## Calculated density, longitudinal speed of sound and elastic constant C44 for crystals of space group R-3c

The table lists the density, longitudinal speed of sound and elastic constant C44 of 10 crystals of space group R-3c, calculated with PBEsol in the unnamed plane-wave code.

```
crystal	density (g/cm³)	longitudinal speed of sound (km/s)	C44 (GPa)
Gd2O3	8.050	5.119	56.2
Zr3O2	7.249	6.852	119.1
Zr3N	6.760	5.886	75.0
Y2O3	5.251	6.663	65.6
Sr3LiAsO6	5.176	6.026	47.1
Ti2O3	4.692	8.676	97.3
Cs6Br3ClO	4.053	2.304	7.6
Sc2O3	3.980	8.677	88.3
Al2O3	3.955	10.623	141.4
Cs6BrCl3O	3.946	2.266	5.8
```

At 141.4 GPa, the elastic constant C44 of Al2O3 is the highest in the set, and at 5.8 GPa, that of Cs6BrCl3O is the lowest. In most pairs, the crystal with the higher longitudinal speed of sound also has the higher elastic constant C44. The tendency fails for Sc2O3 and Zr3O2. Although Sc2O3 has the higher longitudinal speed of sound, 8.677 km/s against 6.852 km/s, its elastic constant C44 of 88.3 GPa is lower than the 119.1 GPa of Zr3O2. Calculations of this kind do not show whether all of these crystals can be made. Some exist only on paper.